Table of band gaps for crystals that contain gallium

Calculated values of the band gaps for 8 crystals that contain gallium are collected in the table. The calculations used G0W0@PBEsol in VASP. The crystal structures were relaxed beforehand with PBE, a different method from the one used for these values. Unlike the other columns, the mean atomic mass is not calculated but taken from the formula.

| crystal | mean atomic mass (u) | band gap (eV) |
|---|---|---|
| GaP (R-3m) | 50.35 | 1.3 |
| AlGa2As3 (Imm2) | 65.20 | 1.4 |
| Ga2AsP (P-4m2) | 61.34 | 1.5 |
| YGa4InN6 (Cm) | 47.22 | 2.1 |
| AlGa3P4 (Amm2) | 45.01 | 2.2 |
| YAlGa4N6 (Cm) | 39.90 | 3.1 |
| GaAlN2 (Cm) | 31.18 | 4.2 |
| GaAl3N4 (P3m1) | 25.84 | 4.6 |

At the top of the range of band gap is GaAl3N4 with 4.6 eV. At the bottom is GaP with 1.3 eV. A higher mean atomic mass mostly goes with a smaller band gap in this table. Against this tendency, AlGa2As3 has a higher mean atomic mass than GaP (65.20 u against 50.35 u) and still a larger band gap (1.4 eV against 1.3 eV).